For 7 crystals that contain arsenic, the band gaps were calculated with HSE06+D3(BJ), using VASP 6.6.1. The values are given in the table below. The structures used here were obtained beforehand by relaxation with r2SCAN. Unlike the other columns, the mean atomic mass was not calculated but derived from the formula.

```
crystal,structure,band gap (eV),mean atomic mass (u)
Ga4As3P,P-43m,1.8,66.83
Al7As6P,R3m,2.1,47.81
CdSnAs2,I-42d,0.2,95.24
BeSnAs2,I-42d,1.4,69.39
BaAgAs,P6_3/mmc,0.6,106.71
GaIn2Sb2As,Imm2,0.2,102.97
MgAg2HgAs2S6,P1,2.4,65.24
```

A higher mean atomic mass tends to go with a smaller band gap in this table. This does not hold for BaAgAs and CdSnAs2. The mean atomic mass of BaAgAs is higher (106.71 u against 95.24 u), but its band gap is larger (0.6 eV against 0.2 eV).